Computed net spin moments per atom for a set of crystals that contain cerium

The table lists the net spin moments per atom of 9 crystals that contain cerium, calculated with PBEsol in FLEUR MaX-R8.1. The geometries are those obtained from an earlier relaxation with PBE. No calculation is required for the mean atomic mass, which is fixed by the formula.

| crystal | mean atomic mass (u) | net moment per atom (μB) |
|---|---|---|
| Ce2Zn17 (R-3m) | 73 | 0.08 |
| CeCu2Ge2 (I4/mmm) | 82 | 0.12 |
| CeZnCu (Imm2) | 90 | 0.21 |
| Ce3Al (P6_3/mmc) | 112 | 0.31 |
| CeIn5Rh (P4/mmm) | 117 | 0.11 |
| LiCeBi (half-Heusler) | 119 | 0.44 |
| CeCuBi (half-Heusler) | 138 | 0.30 |
| CePdBi (half-Heusler) | 152 | 0.33 |
| CePtBi (half-Heusler) | 181 | 0.31 |

The largest net spin moment per atom in the table is found for LiCeBi (0.44 μB), the smallest for Ce2Zn17 (0.08 μB). The mean atomic mass and the net spin moment per atom largely increase together: the larger the net spin moment per atom, the higher the mean atomic mass in most cases. An exception to this tendency is LiCeBi: its net spin moment per atom is larger than that of CePtBi (0.44 μB against 0.31 μB), yet its mean atomic mass is lower (119 u against 181 u). Averaged over the 4 crystals that contain bismuth, the net spin moment per atom is 0.34 μB. For the other crystals the average is 0.17 μB.